# Calculated outward shift of the neighbours and maximum shift of a host atom across point defects in crystals that contain germanium

Below are calculated outward shift of the neighbours and maximum shift of a host atom for 13 point defects in crystals that contain germanium. The calculations used SevenNet-l3i5 and ran in SevenNet 0.13.0.

| crystal | crystal structure | defect | mean outward shift of neighbours (Å) | max. shift of a host atom (Å) |
|---|---|---|---|---|
| Si4GeSn3 | P3m1 | Ge-on-Si antisite (site 3 of 4), cell of 32 atoms | 0.047 | 0.05 |
| Si3Ge | C2 | Si-on-Ge antisite, cell of 24 atoms | -0.045 | 0.06 |
| Si3Ge4Sn3 | Cm | Ge-on-Sn antisite (site 2 of 3), cell of 30 atoms | -0.140 | 0.17 |
| CoPt3Si2Ge2 | Pm | Pt-on-Co antisite, cell of 32 atoms | 0.093 | 0.18 |
| Co2SiGe | P2_1 | Co-on-Si antisite (next to 7 Co, 5 Ge and 1 Si), cell of 32 atoms | -0.005 | 0.23 |
| Ge2TeS | Cm | Te-on-S antisite, cell of 36 atoms | 0.234 | 0.24 |
| SiGe5N8 | Pm | N vacancy (site 1 of 8), cell of 27 atoms | -0.155 | 0.25 |
| Si3Ge3N8 | R3 | N vacancy (next to 2 Ge and 1 Si), cell of 27 atoms | -0.158 | 0.26 |
| Mg4SiGeO8 | P3m1 | O vacancy (site 4 of 4), cell of 27 atoms | -0.297 | 0.31 |
| SiGe | Pmc2_1 | Si vacancy (next to 3 Ge and 1 Si), cell of 23 atoms | -0.283 | 0.34 |
| SiGe7 | Amm2 | Ge vacancy (site 2 of 5), cell of 31 atoms | -0.364 | 0.40 |
| Si3Ge2C | P3m1 | C-on-Ge antisite (site 2 of 2), cell of 24 atoms | -0.403 | 0.45 |
| SiGe4 | Imm2 | Si vacancy, cell of 29 atoms | -0.520 | 1.96 |

At the top for outward shift of the neighbours stands the Te-on-S antisite in Ge2TeS, with 0.234 Å. At the bottom stands the Si vacancy in SiGe4, with -0.520 Å. The maximum shift of a host atom and the outward shift of the neighbours tend to move in opposite directions. Where the maximum shift of a host atom is larger, the outward shift of the neighbours is usually smaller. The tendency does not hold for the Te-on-S antisite in Ge2TeS and the Si-on-Ge antisite in Si3Ge. With 0.24 Å against 0.06 Å, the Te-on-S antisite in Ge2TeS has the larger maximum shift of a host atom, but with 0.234 Å against -0.045 Å, its outward shift of the neighbours is larger.